Gallium-doped crystals: density of states near the Fermi level, distance to the site's neighbours, change in volume per atom and substitution energy

Here we look at 6 gallium-doped crystals. The table shows their density of states near the Fermi level, distance to the site's neighbours, change in volume per atom and substitution energy. We calculated these values with PBE, using the unnamed code.

| crystal | crystal structure | defect | DOS within 0.4 eV of the Fermi level (states/eV per atom) | mean distance to neighbours (Å) | change in volume (%) | substitution energy (eV) |
|---|---|---|---|---|---|---|
| CaSiGe | R3m | Ga-doped, cell of 36 atoms | 0.2 | 2.57 | 0.742 | -0.10 |
| WSiGe | Cm | Ga-doped, cell of 45 atoms | 0.2 | 2.70 | -0.062 | -0.29 |
| V2Si3C5 | P3m1 | Ga-doped, cell of 40 atoms | 0.4 | 2.02 | 0.913 | 1.57 |
| TiSiGe | F222 | Ga-doped, cell of 36 atoms | 0.4 | 2.74 | 0.137 | 0.15 |
| GeFe2O4 | spinel | Ga-doped, cell of 28 atoms | 0.5 | 1.88 | 0.149 | -1.09 |
| LaNi2SiSn | I4mm | Ga-doped, cell of 25 atoms | 0.7 | 2.56 | 1.088 | 0.38 |

The substitution energy and the change in volume per atom tend to move together. Where the substitution energy is higher, the change in volume per atom is usually larger too. A few crystals may not follow this. Here is one exception. The substitution energy of Ga-doped WSiGe is -0.29 eV, and that of Ga-doped GeFe2O4 is -1.09 eV. So Ga-doped WSiGe has the higher substitution energy. But the change in volume per atom of Ga-doped WSiGe is smaller: -0.062 %, compared with 0.149 % for Ga-doped GeFe2O4. The change in volume per atom is largest for Ga-doped LaNi2SiSn. Its value is 1.088 %. The change in volume per atom is smallest for Ga-doped WSiGe. Its value is -0.062 %. Two points about the defects. They carry no charge. Their energies are for atoms exchanged with the pure elements.